Table 1 gives calculated values of Drude plasma energy, volume per atom and bulk modulus for 6 crystals of the CsCl type. The calculations used optB88-vdW and were run in VASP.

```
crystal,Drude plasma energy (eV),volume per atom (Å³),bulk modulus (GPa)
FeRh,5.919,13.5,203
MgPd,7.751,15.9,100
TaMo,7.999,16.8,233
NbMo,8.324,16.8,219
MgAg,8.481,18.2,68
MgAu,8.780,17.8,86
```

The data show a tendency for the Drude plasma energy and the volume per atom to move together. A crystal with a higher Drude plasma energy mostly has a larger volume per atom. One exception concerns MgAu and MgAg. Of the two, MgAu has the higher Drude plasma energy, at 8.780 eV compared with 8.481 eV. Its volume per atom of 17.8 Å³ is nevertheless smaller than the 18.2 Å³ found for MgAg.